Below are 11 films that contain cobalt. Their surface energy and mean nearest-neighbour distance were calculated with PET-OMat-S. The program was UPET 0.3.1.

```
crystal	crystal structure	film	surface energy (J/m²)	mean nearest-neighbour distance (Å)
Co3Mo(10-10)	P6_3/mmc	4.4 Å	2.74	2.43
Mn2Fe2Co(100)	C2/m	11.5 Å	2.70	2.42
Fe2Co2Ni(001)	C2/m	16.4 Å	2.63	2.46
CoNi(11-20)	WC type	7.4 Å	2.52	2.39
CoNiRu(001)	P2_1/m	12.3 Å	2.29	2.51
CoNiPt(110)	I4mm	9.3 Å	2.18	2.47
Al6CoIr5(010)	Cmmm	6.4 Å	1.83	2.55
Al4Co2NiPt(110)	P4/mmm	4.0 Å	1.78	2.48
CoPd(110)	Pmmm	4.2 Å	1.51	2.48
LiCoPO4(100)	I-4	9.5 Å	0.62	1.66
CoF3(10-10)	R-3c	5.9 Å	0.33	1.80
```

For these crystals, knowing the mean nearest-neighbour distance does not help to guess the surface energy. A similar mean nearest-neighbour distance does not mean a similar surface energy. Fe2Co2Ni(001) and CoPd(110) show this. Their mean nearest-neighbour distances are 2.46 Å and 2.48 Å, their surface energies 2.63 J/m² and 1.51 J/m². The surface energy ranges from 0.33 J/m² for CoF3(10-10) to 2.74 J/m² for Co3Mo(10-10).